## Table of change in volume per atom and distance to the site's neighbours for point defects in crystals that contain sulfur

For 13 point defects in crystals that contain sulfur we calculated change in volume per atom and distance to the site's neighbours with r2SCAN, using the unnamed code, and collected the results in the table.

| crystal | crystal structure | defect | change in volume (%) | mean distance to neighbours (Å) |
|---|---|---|---|---|
| BeAg2SiS4 | I-4 | In-doped, cell of 40 atoms | 2.104 | 2.44 |
| MgZn2Cd2S5 | R3m | Te-doped, cell of 40 atoms | 2.047 | 2.64 |
| Co2NiS4 | spinel | 12.5% As | 1.274 | 2.35 |
| CdS | rock salt | 6.25% Lu | 0.916 | 2.70 |
| ZnCu2GeS4 | Pmn2_1 | 12.5% Ga | 0.588 | 2.31 |
| OsS2 | Pa-3 | Cl-doped, cell of 48 atoms | 0.446 | 2.45 |
| Cu2ZnSnS4 | I-42m | 20% Hf | −0.098 | 2.41 |
| Cu2SnS3 | Cc | 5.56% P | −0.178 | 2.36 |
| TiS | NiAs type | Mo-doped, cell of 36 atoms | −0.217 | 2.49 |
| ReMoTe2S2 | Imm2 | 12.5% N | −0.794 | 2.00 |
| Pb3TeS2 | P-3m1 | Se-doped, cell of 24 atoms | −1.347 | 3.13 |
| ZnAg2SnS4 | I-42m | V-doped, cell of 32 atoms | −1.952 | 2.24 |
| InS | Pnnm | 25% Te | −6.127 | 2.73 |

We see no clear relation between the change in volume per atom and the distance to the site's neighbours here. Of all entries, In-doped BeAg2SiS4 has the largest change in volume per atom (2.104 %) and InS with 25% Te the smallest change in volume per atom (−6.127 %).